Using PET-OMat-S as implemented in UPET, the Poisson's ratio, shear modulus and maximum zone-centre phonon frequency without LO shift of 11 crystals that contain molybdenum were calculated. The results are shown below.

| crystal | structure | Poisson's ratio | shear modulus (GPa) | max. phonon at Γ, no LO shift (cm⁻¹) |
|---|---|---|---|---|
| WMoSi4 | P2 | 0.2380 | 130.90 | 429 |
| BeMoO4 | F-43m | 0.3367 | 28.64 | 987 |
| ZrHfMoN3 | P-3m1 | 0.3395 | 92.39 | 558 |
| CoNiCuMo | I-4m2 | 0.3485 | 71.85 | 259 |
| TaNbMo | P3m1 | 0.3832 | 51.15 | 202 |
| TiCo2MoSi2 | Pmc2_1 | 0.2670 | 114.70 | 460 |
| Ti2CrAl12Mo | P4/mmm | 0.2037 | 80.73 | 368 |
| Re3MoO12 | P4/mmm | 0.2936 | 107.47 | 1040 |
| WMoSb2 | P-6m2 | 0.2834 | 73.57 | 230 |
| TiTaMo2 | P4/mmm | 0.4462 | 20.97 | 268 |
| ZrHf2MoO8 | P2 | 0.3871 | 40.61 | 770 |

Of all entries, TiTaMo2 has the lowest shear modulus at 20.97 GPa, and WMoSi4 the highest at 130.90 GPa. Where the Poisson's ratio is higher, the shear modulus is mostly lower. For ZrHfMoN3 (Poisson's ratio 0.3395, shear modulus 92.39 GPa) and WMoSb2 (Poisson's ratio 0.2834, shear modulus 73.57 GPa), the tendency fails: the higher Poisson's ratio belongs to ZrHfMoN3, yet its shear modulus is higher. With Poisson's ratios of 0.3367 and 0.3395, BeMoO4 and ZrHfMoN3 are almost alike in this respect, yet their shear moduli of 28.64 GPa and 92.39 GPa are clearly apart.